Band gaps computed for crystals that contain magnesium

For 13 crystals that contain magnesium, band gaps were calculated with HSE06 using VASP and are tabulated below. The crystal structures had been relaxed with r2SCAN before these calculations. Unlike the other columns, the mean atomic mass is taken from the formula.

```
crystal        structure  mean atomic mass (u)  band gap (eV)
MgTi2ZnO6           C2/c                  28.1           5.26
Mg4ScAlO7       P6_3/mmc                  21.6           5.16
MgH2              rutile                   8.8           4.84
MgGaInO4            Imma                  39.0           3.91
MgZrO3              P4mm                  32.7           3.74
KLaMgH6             P3m1                  23.2           3.73
LiMgN       half-Heusler                  15.1           3.55
MgTe            P4_2/mnm                  76.0           3.24
Ca2MgTe3           P-3m1                  81.2           2.45
CsMg4P3           P4/mmm                  40.4           2.07
MgZn2CdTe4         P-4m2                  97.2           2.06
CsMg4AsN2         P4/mmm                  41.6           1.15
MgAu2GeSe4         I-42m                 100.8           0.16
```

- Where the mean atomic mass is higher, the band gap is mostly smaller.
- MgTi2ZnO6 is an exception: its mean atomic mass is higher than that of LiMgN (28.1 u against 15.1 u), yet its band gap is larger (5.26 eV against 3.55 eV).
- Another exception: MgGaInO4 exceeds KLaMgH6 in mean atomic mass (39.0 u against 23.2 u), while its band gap of 3.91 eV is larger than the 3.73 eV of KLaMgH6.
- For the 4 crystals that contain oxygen, the band gap averages 4.52 eV. The remaining crystals average 2.58 eV.
- The largest band gap belongs to MgTi2ZnO6, at 5.26 eV. The smallest band gap belongs to MgAu2GeSe4, at 0.16 eV.